### Crystals of two elements: electronic permittivity, static permittivity and band gap

This table holds electronic permittivity, static permittivity and band gap for 6 crystals of two elements, all calculated in Quantum ESPRESSO at the PBE level.

| crystal | structure | electronic relative permittivity | static relative permittivity | band gap (eV) |
|---|---|---|---|---|
| Al2O3 | I4/mmm | 2.71 | 7.9 | 4.306 |
| CaCl2 | rutile | 2.74 | 7.2 | 5.328 |
| BeO | zinc blende | 3.11 | 7.2 | 6.921 |
| MgH2 | Pbcn | 4.07 | 11.1 | 3.639 |
| HfO2 | P4_2/mnm | 4.57 | 26.9 | 3.958 |
| ZrO2 | Pca2_1 | 5.45 | 28.9 | 3.859 |

The table shows band gap falling as static permittivity rises. Crystals with a higher static permittivity mostly have a smaller band gap. Compare HfO2 and MgH2: static permittivity is 26.9 and 11.1, band gap is 3.958 eV and 3.639 eV. So HfO2 has the higher static permittivity but the larger band gap. Band gap ranges from 3.639 eV for MgH2 to 6.921 eV for BeO.